### Table of longitudinal speed of sound, bulk modulus, elastic constant C44 and maximum zone-centre phonon frequency without LO shift for crystals of space group P3m1

Below are the longitudinal speed of sound, bulk modulus, elastic constant C44 and maximum zone-centre phonon frequency without LO shift of 8 crystals of space group P3m1. These were computed, not measured. We used PET-OMat-S as run in UPET.

```
crystal,longitudinal speed of sound (km/s),bulk modulus (GPa),C44 (GPa),"max. phonon at Γ, no LO shift (cm⁻¹)"
AgPd2Sn2,3.77,96.4,22.9,188.24
MgHgTeSe,3.15,37.4,11.4,233.07
In2CoNi2,4.10,107.2,27.6,251.59
Mg3Hg3Te5Se,3.06,34.9,11.2,252.68
AlCuIr2,4.91,207.4,74.5,341.57
Ga3BSbP3,5.20,73.8,30.6,571.15
CdGeSbN,3.77,54.1,10.6,615.79
HfWCN,6.26,299.3,150.3,723.00
```

A higher elastic constant C44 generally went with a higher longitudinal speed of sound. This was a tendency, not a strict rule. MgHgTeSe went against this. Its elastic constant C44 was higher than that of CdGeSbN (11.4 GPa against 10.6 GPa). Yet its longitudinal speed of sound was lower: 3.15 km/s against 3.77 km/s.